## Results for crystals of space group Pmmm that contain bromine: band gap, lattice parameter b, formation energy and lattice parameter a

We calculate the band gap, lattice parameter b, formation energy and lattice parameter a of 6 crystals of space group Pmmm that contain bromine with PBE, using GPAW 26.7.0, and collect the values in the table below.

\begin{tabular}{lrrrr}
\hline
crystal & band gap (eV) & b (Å) & formation energy (eV/atom) & a (Å) \\
\hline
Cs2Pb2I3Br3 & 1.39 & 6.2412 & -1.2602 & 5.9864 \\
Cs2Sn2I3Br3 & 0.40 & 6.1439 & -1.1893 & 5.8814 \\
Cs2Sn2Br3Cl3 & 0.61 & 5.8946 & -1.4129 & 5.7657 \\
Cs2Ge2I3Br3 & 0.55 & 5.8690 & -1.0681 & 5.6134 \\
Sc2PBr2Cl & 0.00 & 5.3569 & -1.4204 & 5.1720 \\
CsKPdBr4 & 1.26 & 7.5006 & -1.2903 & 4.6543 \\
\hline
\end{tabular}

Sc2PBr2Cl marks the lower end of the lattice parameter b values with 5.3569 Å, and CsKPdBr4 the upper end with 7.5006 Å. Where the lattice parameter b is larger, the band gap is mostly larger too. The tendency does not hold between Cs2Sn2I3Br3 and Cs2Sn2Br3Cl3: the lattice parameter b is 6.1439 Å for Cs2Sn2I3Br3 and 5.8946 Å for Cs2Sn2Br3Cl3, but the band gap is 0.40 eV for Cs2Sn2I3Br3 and 0.61 eV for Cs2Sn2Br3Cl3, so Cs2Sn2I3Br3 has the smaller band gap. In the series Cs2Ge2I3Br3 5.8690 Å, Cs2Sn2I3Br3 6.1439 Å, Cs2Pb2I3Br3 6.2412 Å, one element moves down its group from entry to entry, and the lattice parameter b increases every time.